Using PBE in CP2K, we calculated the volume per atom, minimum direct gap and density of 12 crystals that contain strontium, and the results are listed below. The mean atomic mass is not a calculated result. It follows directly from the formula.

| crystal | volume per atom (Å³) | minimum direct gap (eV) | mean atomic mass (u) | density (g/cm³) |
|---|---|---|---|---|
| KSrCO3F (P-6m2) | 16.93 | 4.198 | 29.4 | 2.882 |
| Rb2SrPbBr6 (P2_1/c) | 40.15 | 2.572 | 94.5 | 3.909 |
| SrTi2SnO6 (P4/mmm) | 12.35 | 1.704 | 39.8 | 5.352 |
| BaSrZr2O6 (Fm-3m) | 15.02 | 3.169 | 50.3 | 5.564 |
| Ba3SrZr2O8 (Amm2) | 17.20 | 3.092 | 57.9 | 5.585 |
| Sr2ZrPbO6 (I4/m) | 14.95 | 1.959 | 57.0 | 6.325 |
| BaSrZrPbO6 (F-43m) | 15.64 | 2.048 | 61.9 | 6.577 |
| BaSrTiPbO6 (F-43m) | 14.47 | 1.321 | 57.6 | 6.609 |
| Sr2SnPbO6 (C2/m) | 14.99 | 0.859 | 59.7 | 6.615 |
| BaSrHfSnO6 (I-4) | 14.29 | 3.659 | 61.8 | 7.182 |
| SrHfTiPbO6 (Pmmm) | 13.30 | 2.316 | 61.7 | 7.706 |
| BaSrHf2O6 (Pmm2) | 14.41 | 4.033 | 67.8 | 7.811 |

There is no obvious link between minimum direct gap and volume per atom among these crystals. At the top end of the minimum direct gap range sits KSrCO3F with 4.198 eV, and at the bottom end sits Sr2SnPbO6 with 0.859 eV. A mean minimum direct gap of 1.846 eV applies to the 6 crystals that contain lead, against 3.309 eV for all other entries.